### Crystals that contain oxygen: computed band gap on the k-point mesh and net spin moment per atom

We calculated the band gap on the k-point mesh and net spin moment per atom of 19 crystals that contain oxygen. The method was r2SCAN, and the program was VASP. The results are in the table. The geometries came from an earlier relaxation with PBE+U. A gap below 0.1 eV counts as zero. No calculation was needed for the mean atomic mass. The formula fixed it.

| crystal | structure | gap on the k-point mesh (eV) | mean atomic mass (u) | net moment per atom (μB) |
|---|---|---|---|---|
| Sr2NbMnO6 | I4/mmm | 0.00 | 41.91 | 0.000 |
| RbBa2V3O10 | P4/mmm | 0.30 | 42.06 | 0.000 |
| CoHgAs2O7 | C2/c | 1.10 | 47.40 | 0.000 |
| Mn5CuO8 | I-4m2 | 0.00 | 33.30 | 1.429 |
| LiVPd2O4 | P4/nmm | 0.61 | 41.84 | 0.250 |
| Ba5ZrV4O15 | P1 | 0.21 | 48.87 | 0.160 |
| CaV2B2O7 | R-3c | 1.48 | 22.96 | 0.000 |
| KNiAsO4 | R-3 | 2.84 | 33.82 | 0.000 |
| Ca3CoO4F | I4/mcm | 0.82 | 29.13 | 0.000 |
| Sr4La2Mn6O13 | Fmmm | 0.00 | 46.64 | 0.400 |
| MnSi2O5 | C2/c | 3.57 | 23.89 | 0.000 |
| BaCr2O5 | C2/m | 0.00 | 40.16 | 0.500 |
| MnCr7O12 | R-3 | 0.00 | 30.54 | 1.250 |
| Sr2CaV2O6 | Imm2 | 0.00 | 37.56 | 0.364 |
| Li2MnN2O8 | P4bm | 0.33 | 17.29 | 0.231 |
| CsVWO6 | Imma | 1.78 | 51.52 | 0.000 |
| MnCoBi2O6 | C2/c | 0.67 | 62.78 | 0.600 |
| Ba3NiOs2O9 | P6_3/mmc | 0.95 | 66.34 | 0.267 |
| Sr3VFe2O8 | P1 | 0.00 | 39.53 | 0.285 |

The 7 crystals that contain manganese had a mean net spin moment per atom of 0.559 μB. The others averaged 0.152 μB. A larger net spin moment per atom generally went with a smaller band gap on the k-point mesh. This was a tendency, not a strict rule. The tendency failed for MnCoBi2O6 and Sr2NbMnO6. MnCoBi2O6 had a larger net spin moment per atom (0.600 μB against 0.000 μB). But its band gap on the k-point mesh of 0.67 eV was larger than the 0.00 eV of Sr2NbMnO6.